Computed band gap, ionisation energy and electron affinity for films with (0001) faces

The table lists band gap, ionisation energy and electron affinity for 14 films with (0001) faces. We compute all values with HSE06@PBE in GPAW. The structures come from an earlier relaxation with PBEsol, a different method from the one used here.

```
crystal,crystal structure,film,band gap (eV),ionisation energy (eV),electron affinity (eV)
Rb3Sb(0001),P6_3/mmc,16.7 Å,0.72,2.5,1.73
K3Sb(0001),P6_3/mmc,10.7 Å,1.03,2.7,1.69
SiSn(0001),P6_3/mmc,"13.8 Å, H-capped",1.04,4.8,3.77
CaMg2Bi2(0001),P-3m1,15.2 Å,1.24,4.0,2.79
In2S3(0001),R-3c,8.8 Å,2.69,7.5,4.78
Bi2O3(0001),R-3c,4.6 Å,2.86,5.3,2.40
In2O3(0001),R-3c,7.3 Å,3.01,7.9,4.90
C(0001),P6_3/mmc,"12.5 Å, H-capped",3.04,3.7,0.70
SnO2(0001),P3_121,12.5 Å,3.13,8.7,5.54
Ga2O3(0001),–,"9 Å, Ga at the surface",4.63,8.2,3.61
GeO2(0001),P3_221,15.2 Å,5.37,9.8,4.39
Lu2O3(0001),P-3m1,5.6 Å,5.48,7.9,2.45
La2O3(0001),P-3m1,12.1 Å,5.61,6.6,0.98
SiO2(0001),–,"13 Å, O at the surface",5.72,9.8,4.04
```

We see a general tendency for a higher ionisation energy to go with a larger band gap. Compare SnO2(0001) with La2O3(0001): the ionisation energy of SnO2(0001) is higher (8.7 eV against 6.6 eV), and still its band gap is smaller, at 3.13 eV against 5.61 eV. Likewise, the comparison of In2S3(0001) with C(0001) runs against the tendency. In2S3(0001) has the higher ionisation energy, 7.5 eV compared with 3.7 eV, but its band gap of 2.69 eV is smaller than the 3.04 eV we compute for C(0001).